Formation energy, volume per atom, minimum optical phonon frequency and maximum zone-centre phonon frequency without LO shift, calculated for crystals that contain titanium

For each of 13 crystals that contain titanium, the table gives the formation energy, volume per atom, minimum optical phonon frequency and maximum zone-centre phonon frequency without LO shift as calculated with SevenNet-l3i5 in SevenNet 0.13.0.

| crystal | structure | formation energy (eV/atom) | volume per atom (Å³) | min. optical phonon at Γ (cm⁻¹) | max. phonon at Γ, no LO shift (cm⁻¹) |
|---|---|---|---|---|---|
| SrSc2TiO6 | R32 | -3.08 | 12.921 | -280.18 | 726 |
| TiPb3O6 | P4/mmm | -1.51 | 14.302 | -257.59 | 681 |
| La2TiCoS6 | Fm-3m | -1.37 | 19.771 | -145.00 | 434 |
| Ti2Pb3O7 | I4/mmm | -2.06 | 13.698 | -143.42 | 602 |
| TiFeSb4 | I422 | -0.11 | 20.277 | -140.12 | 234 |
| TiO2 | rutile | -3.02 | 10.702 | -135.03 | 757 |
| Ti2InS4I | P4/mmm | -0.82 | 26.981 | -34.46 | 304 |
| Ti2GeO6 | C222 | -2.55 | 19.222 | -31.90 | 970 |
| TiTaNbSi3 | I4mm | -0.32 | 17.133 | 46.30 | 415 |
| TiTaW2Si4 | Pmm2 | -0.29 | 15.024 | 66.34 | 366 |
| Hf4TiN5 | R-3m | -1.77 | 11.321 | 69.20 | 532 |
| Hf3TiC4 | R-3m | -0.95 | 11.977 | 90.82 | 723 |
| ZrHf2TiN4 | I-4m2 | -1.75 | 11.416 | 125.14 | 537 |

Values of formation energy range from -3.08 eV/atom for SrSc2TiO6 to -0.11 eV/atom for TiFeSb4. The formation energy and the maximum zone-centre phonon frequency without LO shift broadly run in opposite directions: crystals with a higher formation energy generally have a lower maximum zone-centre phonon frequency without LO shift.

Compare Hf3TiC4 with Hf4TiN5: the formation energy is -0.95 eV/atom against -1.77 eV/atom, so higher for Hf3TiC4, while the maximum zone-centre phonon frequency without LO shift of Hf3TiC4 is higher, 723 cm⁻¹ against 532 cm⁻¹. Another exception is Ti2GeO6. Although it has a higher formation energy than SrSc2TiO6 (-2.55 eV/atom compared with -3.08 eV/atom), its maximum zone-centre phonon frequency without LO shift of 970 cm⁻¹ is higher than the 726 cm⁻¹ found for SrSc2TiO6. Phonon frequencies listed as negative are imaginary. Where they occur, the structure is not stable in this form. Some of these crystals exist only on paper, and calculations like these do not show which of them can be made.